**A table of crystals that contain selenium and their shear modulus and density**

Below are calculated shear modulus and density for 16 crystals that contain selenium. The calculations used PET-OMAD-S and ran in UPET.

```json
[
  {"crystal": "SnPbTeSe", "structure": "R3m", "shear modulus (GPa)": 16.9, "density (g/cm³)": 7.44},
  {"crystal": "Te5Se3", "structure": "Pm-3m", "shear modulus (GPa)": 15.3, "density (g/cm³)": 6.63},
  {"crystal": "In4Se3", "structure": "R-3m", "shear modulus (GPa)": 17.2, "density (g/cm³)": 6.53},
  {"crystal": "Ba2HfSe4", "structure": "I4/mmm", "shear modulus (GPa)": 24.4, "density (g/cm³)": 6.03},
  {"crystal": "ZnCd2HgSe2S2", "structure": "Aem2", "shear modulus (GPa)": 17.9, "density (g/cm³)": 5.92},
  {"crystal": "MgCdTeSe", "structure": "P4/mmm", "shear modulus (GPa)": 29.0, "density (g/cm³)": 5.92},
  {"crystal": "Pd4SeS7", "structure": "R3", "shear modulus (GPa)": 16.4, "density (g/cm³)": 5.90},
  {"crystal": "ZnCd3Te3Se", "structure": "R3m", "shear modulus (GPa)": 15.7, "density (g/cm³)": 5.78},
  {"crystal": "Zr2Si2SeS", "structure": "P4mm", "shear modulus (GPa)": 75.5, "density (g/cm³)": 5.60},
  {"crystal": "ZnCu2SiSe4", "structure": "I-42m", "shear modulus (GPa)": 28.9, "density (g/cm³)": 5.37},
  {"crystal": "Zn4Se3S", "structure": "P-4m2", "shear modulus (GPa)": 29.7, "density (g/cm³)": 5.11},
  {"crystal": "Be3Cd3Se5S", "structure": "P3m1", "shear modulus (GPa)": 23.7, "density (g/cm³)": 5.05},
  {"crystal": "MgZn2TeSe2", "structure": "P3m1", "shear modulus (GPa)": 19.0, "density (g/cm³)": 4.77},
  {"crystal": "KInSe2", "structure": "I4/mcm", "shear modulus (GPa)": 12.5, "density (g/cm³)": 4.68},
  {"crystal": "Na2Cd3SeS3", "structure": "R3m", "shear modulus (GPa)": 14.0, "density (g/cm³)": 4.07},
  {"crystal": "NaLi7Se4", "structure": "P-43m", "shear modulus (GPa)": 21.2, "density (g/cm³)": 2.87}
]
```

In this set, the shear modulus does not track the density. The two seem unrelated. The density ranges from 2.87 g/cm³ for NaLi7Se4 up to 7.44 g/cm³ for SnPbTeSe.